# Formation energy and volume per atom for crystals that contain niobium

Listed here are 17 crystals that contain niobium with their formation energy and volume per atom. I obtained every value from PBEsol calculations run in Quantum ESPRESSO 7.5.

| crystal | formation energy (eV/atom) | volume per atom (Å³) |
|---|---|---|
| Sr3NbInO7 (I4mm) | −2.665 | 14.3 |
| TaNb3P4 (C2) | −1.092 | 15.5 |
| Nb3Pb (Pm-3n) | 0.059 | 18.6 |
| TiNbN2 (Imma) | −1.589 | 9.9 |
| YNbO4 (P4/nbm) | −3.262 | 11.9 |
| Nb2RuWO8 (Pmmm) | −2.094 | 11.2 |
| Nb6CN5 (P2/m) | −1.122 | 10.6 |
| NbAlO4 (P2_12_12) | −2.836 | 10.2 |
| Nb3Mo3CN5 (P4mm) | −0.752 | 10.2 |
| Sr2LaNbO6 (P4/mmm) | −2.747 | 15.8 |
| CsLaTiNbO6 (F-43m) | −2.831 | 12.9 |
| Nb5V2C3N4 (Imm2) | −0.922 | 10.2 |
| Sc2TaNbO8 (P2) | −3.229 | 11.5 |
| YNbN2 (P3m1) | −1.455 | 12.0 |
| NbIn3N4 (Pm-3m) | 0.032 | 12.2 |
| Hf3Nb2Mo3N8 (Pm) | −1.114 | 10.7 |
| HfTa2NbC4 (R3m) | −0.781 | 11.2 |

Nb3Pb has the highest formation energy in the table, at 0.059 eV/atom, and YNbO4 the lowest, at −3.262 eV/atom. I see no clear relation between formation energy and volume per atom in this table. I find a mean formation energy of −2.809 eV/atom for the 7 crystals that contain oxygen and of −0.874 eV/atom for the remainder.